We calculated the densities of 7 crystals of four elements with PET-OMAD-S, using UPET. The table collects the results. The column with the mean atomic mass needs no calculation. The formula fixes it.

```
crystal,density (g/cm³),mean atomic mass (u)
In2Ag2Te3S (C2),5.9,108
HfTa2MoC4 (Pmm2),12.9,86
Ga2InAs2P (I-4m2),5.1,73
Ba3Zr2HfO9 (Cmmm),7.0,61
AlCdSbS4 (I-4),3.8,56
Al3GaAs2N2 (R3m),4.3,41
YAl2Ga3N6 (P-4m2),5.0,36
```

Crystals with a higher density mostly have a higher mean atomic mass too. YAl2Ga3N6 and AlCdSbS4 go against this. YAl2Ga3N6 has the higher density, 5.0 g/cm³ to 3.8 g/cm³, while its mean atomic mass of 36 u is lower than the 56 u of AlCdSbS4. AlCdSbS4 is less dense than YAl2Ga3N6 despite its heavier atoms. The whole effect comes from the volume per atom, 24.61 Å³ for AlCdSbS4 and 12.01 Å³ for YAl2Ga3N6, because density is mean atomic mass over that volume. The density ranges from 3.8 g/cm³ for AlCdSbS4 up to 12.9 g/cm³ for HfTa2MoC4. The density of Ga2InAs2P is 5.1 g/cm³, that of YAl2Ga3N6 5.0 g/cm³, close to each other. Yet the mean atomic mass is 73 u for Ga2InAs2P and 36 u for YAl2Ga3N6. Averaged over the 3 crystals that contain aluminium, the density is 4.4 g/cm³. Over the remaining ones it is 7.7 g/cm³.

Calculations of this kind do not show whether all of these crystals can be made, and some of them exist only on paper.